**The minimum optical phonon frequency, minimum direct gap and effective hole mass of crystals of space group P-4m2**

This section treats 14 crystals of space group P-4m2. The table gives their minimum optical phonon frequency, minimum direct gap and effective hole mass, each computed with LDA in CP2K 2026.2.

```
crystal     min. optical phonon at Γ (cm⁻¹)  minimum direct gap (eV)  hole mass (mₑ)
ScInN2                                  161                     2.05           1.064
YGaN2                                   162                     1.85           1.330
GaInAsP                                  48                     0.32           0.067
GaAlN2                                  254                     3.03           0.528
Al2SbAs                                  79                     0.81           0.199
SiSnS4                                   47                     1.31           1.101
TiSiS4                                   43                     1.06           0.964
ZrTiCo2As2                              144                     1.43           1.106
ZrTiCo2Bi2                               71                     1.07           1.213
CaZnO2                                  182                     1.97           3.320
YScN2                                   208                     1.91           1.196
ZrTiCo2Sb2                              109                     1.21           1.201
ZrTiCo2P2                               174                     1.55           1.091
CdHgI4                                   21                     1.36           0.474
```

Among these crystals, GaAlN2 has the highest minimum optical phonon frequency, 254 cm⁻¹, and CdHgI4 the lowest, 21 cm⁻¹. A higher minimum optical phonon frequency tends to go with a larger minimum direct gap in this table. Al2SbAs and CdHgI4 depart from the trend. With a minimum optical phonon frequency of 79 cm⁻¹, Al2SbAs exceeds CdHgI4 (21 cm⁻¹), yet the minimum direct gap of Al2SbAs, 0.81 eV, is smaller than that of CdHgI4, 1.36 eV. Averaged over the 4 crystals that contain nitrogen, the minimum optical phonon frequency is 196 cm⁻¹. For the rest of the table it is 92 cm⁻¹.